## Table of density of states near the Fermi level, degree of spin polarisation near the Fermi level and net spin moment per atom for crystals that contain nitrogen

Listed here are 9 crystals that contain nitrogen with their density of states near the Fermi level, degree of spin polarisation near the Fermi level and net spin moment per atom, calculated at the LDA level using FLEUR MaX-R8.1. The crystal structures were relaxed beforehand with a different method, PBEsol.

```
crystal          DOS within 0.2 eV of the Fermi level (states/eV per atom)  degree of spin polarisation (%)  net moment per atom (μB)
Fe3ReN (Pm-3m)                                                       1.574                               43                      0.64
Fe3PdN (Pm-3m)                                                       1.188                               34                      1.45
Fe2Ni2N (Cmmm)                                                       1.076                               50                      0.89
HfCrCN (R3m)                                                         0.750                               50                      0.46
Mn3GaN (Pm-3m)                                                       0.707                               17                      0.53
Nb2CrCN2 (Imm2)                                                      0.472                                1                      0.26
NbCrN2 (P4/mmm)                                                      0.462                                4                      0.54
TaCrN2 (P4/mmm)                                                      0.431                                7                      0.54
Hf3CrN4 (Pm-3m)                                                      0.361                                4                      0.35
```

- A higher degree of spin polarisation near the Fermi level usually goes together with a higher density of states near the Fermi level in this table.
- The tendency does not hold for HfCrCN and Fe3PdN. The degree of spin polarisation near the Fermi level is 50 % for HfCrCN and 34 % for Fe3PdN, so it is higher for HfCrCN, whereas the density of states near the Fermi level of HfCrCN (0.750 states/eV per atom) is lower than that of Fe3PdN (1.188 states/eV per atom).
- Another case I found runs against the trend as well. For TaCrN2 the degree of spin polarisation near the Fermi level is 7 % and for Nb2CrCN2 it is 1 %, so TaCrN2 has the higher degree of spin polarisation near the Fermi level. Even so, the density of states near the Fermi level of TaCrN2, 0.431 states/eV per atom, is lower than that of Nb2CrCN2, 0.472 states/eV per atom.
- Crystals that contain iron, of which there are 3, average 42 % in degree of spin polarisation near the Fermi level, while the others average 14 %.